**Calculated volume per atom, formation energy and net spin moment per atom for crystals that contain copper**

Calculations with PBE+U in VASP supplied the volume per atom, formation energy and net spin moment per atom for the 12 crystals that contain copper listed here. No calculation was needed for the mean atomic mass, which is fixed by the composition of each crystal.

```
crystal             mean atomic mass (u)  volume per atom (Å³)  formation energy (eV/atom)  net moment per atom (μB)
Eu2Y4FeCu (Pmc2_1)                  97.4                 28.93                        0.06                       1.8
EuCd4Cu (P-62m)                    110.9                 23.32                       −0.18                       1.2
Cs2MnCu3O4 (Ibam)                   57.5                 17.47                       −1.05                       0.6
K4FeCuF8 (P4/mmm)                   30.6                 16.42                       −2.71                       0.4
RbMnCuF6 (P-1)                      35.3                 16.21                       −2.58                       0.0
RbFeCuF5 (Imma)                     37.5                 15.92                       −2.46                       0.6
Eu2Mn3Cu9P7 (Pm)                    59.9                 14.56                       −0.40                       0.5
Na3VCuO4 (Cmcm)                     27.5                 14.25                       −1.65                       0.0
Ba2Co2CuO5 (Immm)                   53.6                 14.21                       −1.87                       0.0
CoCu3F6 (P2_1/c)                    36.4                 12.67                       −1.72                       0.2
CoNiCu2F6 (R-3)                     35.9                 11.86                       −1.81                       0.1
VNiCuO4 (Cmcm)                      33.9                 11.20                       −1.67                       0.0
```

Averaged over the 3 crystals that contain europium, the net spin moment per atom is 1.2 μB. For the remainder, the average is 0.2 μB. As a rule, though not without exceptions, the net spin moment per atom rises with the mean atomic mass. The tendency does not hold everywhere. For Ba2Co2CuO5, the mean atomic mass is 53.6 u, above the 30.6 u of K4FeCuF8, but the net spin moment per atom of Ba2Co2CuO5, 0.0 μB, is smaller than that of K4FeCuF8, 0.4 μB.